# Layer spacing and work function, computed for sheets that contain bromine

Here are 6 sheets that contain bromine, and for each one we've got the layer spacing and work function, computed with PBE+D3(BJ) using VASP 6.6.1.

```json
[
  {"crystal": "LaBr2", "form": "4 layers", "layer spacing (Å)": 6.8815, "work function (eV)": 4.0},
  {"crystal": "Nb3Br8", "form": "3 layers", "layer spacing (Å)": 6.4573, "work function (eV)": 4.4},
  {"crystal": "TiBrO", "form": "2 layers", "layer spacing (Å)": 8.0022, "work function (eV)": 4.8},
  {"crystal": "ZrHfAs2Br2", "form": "2 layers", "layer spacing (Å)": 6.2769, "work function (eV)": 4.8},
  {"crystal": "TiBr3", "form": "2 layers", "layer spacing (Å)": 6.2496, "work function (eV)": 4.9},
  {"crystal": "GaCBr", "form": "turned 180°, Br over Ga", "layer spacing (Å)": 10.1903, "work function (eV)": 5.5}
]
```

As far as this table goes, layer spacing and work function look unrelated. Of all the crystals listed, GaCBr comes out with the largest layer spacing, 10.1903 Å, while TiBr3 has the smallest, 6.2496 Å.